Calculations with PBE in VASP gave the band gap and ionisation energy of 12 films with (10-10) faces. The table shows the results. Before these calculations, the structures were relaxed with a different method, PBEsol.

| crystal | crystal structure | film | band gap (eV) | ionisation energy (eV) |
|---|---|---|---|---|
| Sn3Se2S(10-10) | P-3m1 | 7.2 Å | 0.7 | 4.929 |
| Ge3Sn(10-10) | P-3m1 | 14.4 Å, H-capped | 0.2 | 4.214 |
| ZnO(10-10) | wurtzite | 5.6 Å | 1.3 | 5.804 |
| ZnS(10-10) | wurtzite | 13.1 Å | 2.3 | 5.937 |
| SnC(10-10) | P6_3mc | 12.3 Å, H-capped | 1.5 | 4.467 |
| CdS(10-10) | wurtzite | 3.6 Å | 2.0 | 5.680 |
| LiBr(10-10) | wurtzite | 14.3 Å | 4.9 | 7.062 |
| CdTe(10-10) | P3_121 | 5.2 Å | 1.2 | 5.300 |
| SiGe3(10-10) | P6_3mc | 13.7 Å, H-capped | 0.6 | 4.358 |
| ZnTe(10-10) | wurtzite | 11.1 Å | 1.7 | 5.114 |
| ScGaN2(10-10) | R-3m | 5.4 Å | 0.9 | 3.491 |
| AgCl(10-10) | wurtzite | 10.9 Å | 1.6 | 6.388 |

Crystals with a higher ionisation energy mostly have a larger band gap as well. ZnO(10-10) and ZnTe(10-10) go against this trend. ZnO(10-10) has the higher ionisation energy of the two, 5.804 eV against 5.114 eV. Yet its band gap is smaller: 1.3 eV against 1.7 eV. Among these crystals, 3 contain tin. Their mean ionisation energy is 4.537 eV. For the rest it is 5.459 eV. LiBr(10-10) has the highest ionisation energy in the table, 7.062 eV. ScGaN2(10-10) has the lowest, 3.491 eV.